Computed longitudinal speed of sound, Poisson's ratio, density and maximum zone-centre phonon frequency without LO shift of crystals of space group P3m1

Calculations with UPET 0.3.1 at the PET-OMat-S level supply the longitudinal speed of sound, Poisson's ratio, density and maximum zone-centre phonon frequency without LO shift of the 9 crystals of space group P3m1 assembled in the table.

```
crystal	longitudinal speed of sound (km/s)	Poisson's ratio	density (g/cm³)	max. phonon at Γ, no LO shift (cm⁻¹)
Cd4Te2SeS	3.3	0.3409	5.3	251.3
CdHgTeS	2.9	0.3939	6.2	240.9
ZrHfN2	6.4	0.2680	10.4	513.9
HfMo2CN2	6.1	0.3595	10.5	660.0
Ta2NbCN2	6.8	0.2446	12.2	663.5
TiCo8W3	5.4	0.2977	12.3	390.5
MnCuPt	4.0	0.3280	12.3	251.4
TaNbWC3	6.6	0.2853	12.4	634.0
Co2NiPt	5.1	0.3089	12.5	292.3
```

The data suggest that the longitudinal speed of sound is generally higher in crystals whose maximum zone-centre phonon frequency without LO shift is higher. A counterexample is provided by HfMo2CN2, whose maximum zone-centre phonon frequency without LO shift is higher than that of ZrHfN2 (660.0 cm⁻¹ against 513.9 cm⁻¹) while its longitudinal speed of sound is lower (6.1 km/s against 6.4 km/s). The highest longitudinal speed of sound in the set belongs to Ta2NbCN2 (6.8 km/s), and the lowest to CdHgTeS (2.9 km/s). The 3 crystals that contain carbon have a mean longitudinal speed of sound of 6.5 km/s, compared with 4.5 km/s for the remainder.

These calculations leave open whether each of the crystals can be made, and several of them have so far existed only on paper.